The table lists volume per atom, band gap and effective electron mass for 9 crystals that contain yttrium. All values were calculated at the rev-vdW-DF2 level with CP2K.

| crystal | structure | volume per atom (Å³) | band gap (eV) | electron mass (mₑ) |
|---|---|---|---|---|
| CsRbYTlCl6 | F-43m | 36.0 | 3.96 | 0.699 |
| BaYSe2F | P4/mmm | 27.4 | 1.46 | 0.307 |
| Y3Al2InN6 | P31m | 15.2 | 1.10 | 0.230 |
| YAl2In3N6 | Cm | 14.4 | 0.85 | 0.158 |
| YAl2InN4 | P-42m | 13.6 | 1.22 | 0.215 |
| YAlGaN3 | P2_1 | 13.0 | 2.43 | 0.673 |
| YAl2Ga2InN6 | P1 | 12.8 | 1.76 | 0.219 |
| YAl2Ga3N6 | Cm | 12.3 | 1.91 | 0.209 |
| YGa2N3 | Immm | 11.6 | 0.70 | 0.100 |

Crystals with a larger effective electron mass tend to have a larger band gap. Y3Al2InN6 departs from the tendency relative to YAl2Ga3N6: effective electron mass 0.230 mₑ against 0.209 mₑ, band gap 1.10 eV against 1.91 eV. Its band gap is thus smaller although its effective electron mass is larger.